Density of states near the Fermi level and mean nearest-neighbour distance of sheets that contain sulfur

The table below lists 13 sheets that contain sulfur with their density of states near the Fermi level and mean nearest-neighbour distance, all of them calculated with PBE in the unnamed code.

| crystal | DOS within 0.2 eV of the Fermi level (states/eV per atom) | mean nearest-neighbour distance (Å) |
|---|---|---|
| MoSnSe3S | 0.40 | 2.5293 |
| NbS2 | 0.89 | 2.4853 |
| TiTa4S10 | 0.66 | 2.4608 |
| Ge2Se3S | 0.20 | 2.5232 |
| CrS2 | 0.85 | 2.3494 |
| MgSiS3 | 0.33 | 2.3756 |
| NbSeS | 0.93 | 2.5259 |
| TaSeS | 0.80 | 2.5241 |
| ReWSe2S2 | 0.48 | 2.4418 |
| TaSnS4 | 0.43 | 2.4994 |
| HfSn2Te3SeS2 | 0.22 | 2.6825 |
| Nb3Se2S4 | 0.89 | 2.5100 |
| NbMoS4 | 0.47 | 2.4324 |

As far as this table goes, the mean nearest-neighbour distance and the density of states near the Fermi level have no clear connection. If you run down the column, NbSeS has the highest density of states near the Fermi level at 0.93 states/eV per atom, and Ge2Se3S has the lowest at 0.20 states/eV per atom.